Computed maximum shift of a host atom and defect formation energy for point defects in crystals that contain niobium

We calculated the maximum shift of a host atom and defect formation energy of 9 point defects in crystals that contain niobium with MACE-MPA-0, using MACE. The results are given in the table.

| crystal | crystal structure | defect | max. shift of a host atom (Å) | defect formation energy (eV) |
|---|---|---|---|---|
| Hf2TaNbC4 | P2/m | Ta-on-Nb antisite, cell of 32 atoms | 0.017 | -0.3 |
| TaNb2AlW4 | P4/mmm | Ta-on-W antisite, cell of 32 atoms | 0.041 | -0.2 |
| Nb3Pb | Pm-3n | H interstitial, cell of 33 atoms | 0.087 | -0.1 |
| TiTaNbC3 | Cm | Ta-on-Ti antisite, +0.75% biaxial strain in the (10-10) plane, cell of 24 atoms | 0.017 | 0.6 |
| NbCo4W | F-43m | W-on-Co antisite, cell of 24 atoms | 0.102 | 0.8 |
| TiNbSiGe | Cm | Ti vacancy, cell of 31 atoms | 0.216 | 2.0 |
| NbAlCo2 | P4/mmm | Nb vacancy, cell of 31 atoms | 0.276 | 2.4 |
| TaNbCo4 | F-43m | Ta vacancy, cell of 23 atoms | 0.377 | 2.6 |
| ScNbO4 | Pmc2_1 | O vacancy (site 4 of 4), cell of 23 atoms | 0.286 | 4.4 |

The maximum shift of a host atom tends to be larger in crystals whose defect formation energy is higher. The tendency does not hold for the Ta-on-Ti antisite in TiTaNbC3 and the Ta-on-W antisite in TaNb2AlW4. Although the defect formation energy of the Ta-on-Ti antisite in TiTaNbC3 is higher (0.6 eV against -0.2 eV), its maximum shift of a host atom is smaller (0.017 Å against 0.041 Å).

We consider neutral defects only. The energies assume that atoms are exchanged with the pure elements.